For 12 crystals that contain sulfur, the density, volume per atom and formation energy were calculated with rev-vdW-DF2, using VASP, and are summarised in the table.

```
crystal             density (g/cm³)  volume per atom (Å³)  formation energy (eV/atom)
GeAs2Te3S (R3m)                5.88                25.718                      -0.065
GeSnSb4Te5S3 (Pm)              5.77                29.038                      -0.188
CuGeSb2S5 (P3m1)               4.82                20.691                      -0.304
MoGeSe2S2 (Cm)                 5.14                21.028                      -0.324
Pt2Se3S (P2/m)                 9.05                20.151                      -0.395
Pb6Te3Se2S (Pmm2)              8.00                31.422                      -0.482
Pb4Sb2Te2S5 (R-3m)             6.84                27.765                      -0.493
SbSI (Pnma)                    5.24                29.657                      -0.552
SiGeS4 (I4_1/a)                2.95                21.502                      -0.555
BePbS2 (P-6m2)                 4.85                23.984                      -0.600
Zr3Se4S2 (P-3m1)               4.98                24.207                      -1.477
Sr2Pb2SO3 (Fmm2)               6.57                21.170                      -1.826
```

For the crystals listed, the density shows no clear dependence on the formation energy. At the ends of the range of the formation energy stand GeAs2Te3S (-0.065 eV/atom) and Sr2Pb2SO3 (-1.826 eV/atom).